**Crystals that contain germanium compared by density and volume per atom**

Take 8 crystals that contain germanium. Their density and volume per atom were worked out with PBE in VASP, and that is what the table shows. The mean atomic mass column is different from the others, since it comes straight from the formula rather than from any calculation.

| crystal | mean atomic mass (u) | density (g/cm³) | volume per atom (Å³) |
|---|---|---|---|
| Si4Ge (P-1) | 37.0 | 3.8 | 16.20 |
| Ge3P4 (P4/mmm) | 48.8 | 4.4 | 18.37 |
| TaGe3 (I4/mmm) | 99.7 | 9.4 | 17.52 |
| MgGeSe3 (R-3c) | 66.8 | 4.7 | 23.37 |
| TaPd2Ge3 (P4/mmm) | 101.9 | 10.3 | 16.37 |
| Ta4Ge (I4/mmm) | 159.3 | 15.1 | 17.56 |
| MoGe (NiAs type) | 84.3 | 8.7 | 16.08 |
| AlIr3Ge (Pm-3m) | 135.3 | 12.3 | 18.19 |

MgGeSe3 comes out with the largest volume per atom in the table, 23.37 Å³, while MoGe has the smallest, 16.08 Å³. Knowing the density of a crystal here doesn't tell you much about its volume per atom, since the two aren't related in any obvious way. It helps to remember that density is the mean atomic mass over the volume per atom, and if the mass is in u and the volume in Å³, a factor of 1.6605 turns the result into g/cm³.

The volumes from PBE are usually a little larger than measured ones, and the densities correspondingly a little too low.